The table lists formation energy, elastic constant C11, effective electron mass and bulk modulus for 7 crystals that contain oxygen. All values were calculated at the r2SCAN level with VASP.

```json
[
  {"crystal": "SiO2", "structure": "P4_12_12", "formation energy (eV/atom)": -3.0509, "C11 (GPa)": 56.31, "electron mass (mₑ)": 0.535, "bulk modulus (GPa)": 14},
  {"crystal": "TiO2", "structure": "P6_222", "formation energy (eV/atom)": -3.2204, "C11 (GPa)": 106.85, "electron mass (mₑ)": 1.209, "bulk modulus (GPa)": 83},
  {"crystal": "LaAgO2", "structure": "R-3m", "formation energy (eV/atom)": -2.4277, "C11 (GPa)": 151.20, "electron mass (mₑ)": 0.774, "bulk modulus (GPa)": 100},
  {"crystal": "ScAgO2", "structure": "R-3m", "formation energy (eV/atom)": -2.5304, "C11 (GPa)": 215.60, "electron mass (mₑ)": 0.594, "bulk modulus (GPa)": 136},
  {"crystal": "PbAs2O6", "structure": "P-31m", "formation energy (eV/atom)": -1.4462, "C11 (GPa)": 291.92, "electron mass (mₑ)": 0.367, "bulk modulus (GPa)": 131},
  {"crystal": "AlBiO3", "structure": "R3c", "formation energy (eV/atom)": -2.3360, "C11 (GPa)": 318.30, "electron mass (mₑ)": 0.379, "bulk modulus (GPa)": 140},
  {"crystal": "SrZrO3", "structure": "cubic perovskite", "formation energy (eV/atom)": -3.5966, "C11 (GPa)": 344.17, "electron mass (mₑ)": 0.511, "bulk modulus (GPa)": 167}
]
```

- The elastic constant C11 ranges from 56.31 GPa for SiO2 to 344.17 GPa for SrZrO3.
- Where the bulk modulus is higher, the elastic constant C11 is usually higher too.
- ScAgO2 and PbAs2O6 go against this tendency. ScAgO2 has the higher bulk modulus (136 GPa against 131 GPa), but its elastic constant C11 is lower (215.60 GPa against 291.92 GPa).